Below are the work function, mean nearest-neighbour distance, surface energy and density of states near the Fermi level of 7 films with (100) faces that contain tungsten. All values were calculated at the PBEsol level with the unnamed plane-wave code.

```
crystal,crystal structure,film,work function (eV),mean nearest-neighbour distance (Å),surface energy (J/m²),DOS within 0.2 eV of the Fermi level (states/eV per atom)
MnCo2WP2(100),Pmn2_1,7.1 Å,4.848,2.25,2.650,0.904
VWN2(100),Imm2,9.8 Å,4.479,2.05,2.926,0.468
W2MoSi6(100),C2/m,11.7 Å,4.458,2.55,2.766,0.438
W2MoSi4Ge2(100),Fmm2,6.9 Å,4.392,2.55,2.269,0.662
TaW2Si6(100),C2/m,7.9 Å,4.344,2.55,2.532,0.563
Ta4W(100),I4/m,7.3 Å,4.086,2.70,3.227,0.969
WMo8(100),I4/mmm,9.4 Å,3.980,2.63,3.544,1.000
```

The mean nearest-neighbour distance and the work function broadly move in opposite directions. Crystals with a larger mean nearest-neighbour distance mostly have a smaller work function. One departure from the trend: MnCo2WP2(100) has a larger mean nearest-neighbour distance than VWN2(100) (2.25 Å versus 2.05 Å), while its work function is larger (4.848 eV versus 4.479 eV). At the upper end of the mean nearest-neighbour distance values is Ta4W(100) with 2.70 Å. At the lower end is VWN2(100) with 2.05 Å.